# Maximum gap near the Fermi level and maximum atomic spin moment of point defects in crystals that contain oxygen

This page collects maximum gap near the Fermi level and maximum atomic spin moment for 14 point defects in crystals that contain oxygen. All values come from r2SCAN calculations in VASP. We take the structures from an earlier relaxation with PBEsol.

```
crystal     crystal structure                                      defect  max. gap near the Fermi level (eV)  max. spin moment of an atom (μB)
GeSnO4                   Cmmm                   P-doped, cell of 24 atoms                                0.40                              0.43
CsAgO                  I4/mmm                                      25% Pb                                1.16                              0.37
SnSiO4                P-42_1m                                     12.5% N                                1.74                              0.57
LuScTa2O8                  P2                  Ir-doped, cell of 24 atoms                                2.07                              1.15
CaTi4P6O24                R-3  Ti vacancy (site 1 of 2), cell of 34 atoms                                2.25                              0.56
Al3InO6                    R3                                     16.7% N                                2.30                              0.56
ZrHfTi2O8                  P2  Ti vacancy (site 2 of 2), cell of 23 atoms                                2.34                              0.58
HfSiO4                  F-43m                  Ag-doped, cell of 24 atoms                                2.48                              0.20
Si3Bi4O12               I-43d         Si-on-Bi antisite, cell of 38 atoms                                2.59                              0.34
AlInO3               P6_3/mmc                Al vacancy, cell of 29 atoms                                2.71                              0.55
BaSr2O3                 P-3m1                Sr vacancy, cell of 23 atoms                                3.05                              0.22
AlGa3O6                    Cm                                    16.7% Zn                                3.23                              0.16
Li3VO4                 Pmn2_1  Li vacancy (site 1 of 2), cell of 31 atoms                                4.01                              0.19
TiSiO4                  F-43m                  Al-doped, cell of 24 atoms                                4.61                              0.10
```

Most crystals that have a larger maximum atomic spin moment show a smaller maximum gap near the Fermi level. One departure is seen for the Ti vacancy in ZrHfTi2O8, whose maximum atomic spin moment of 0.58 μB is larger than the 0.43 μB of P-doped GeSnO4, while its maximum gap near the Fermi level of 2.34 eV is larger than the 0.40 eV of P-doped GeSnO4. Of all crystals in the table, Ir-doped LuScTa2O8 has the largest maximum atomic spin moment (1.15 μB) and Al-doped TiSiO4 the smallest (0.10 μB).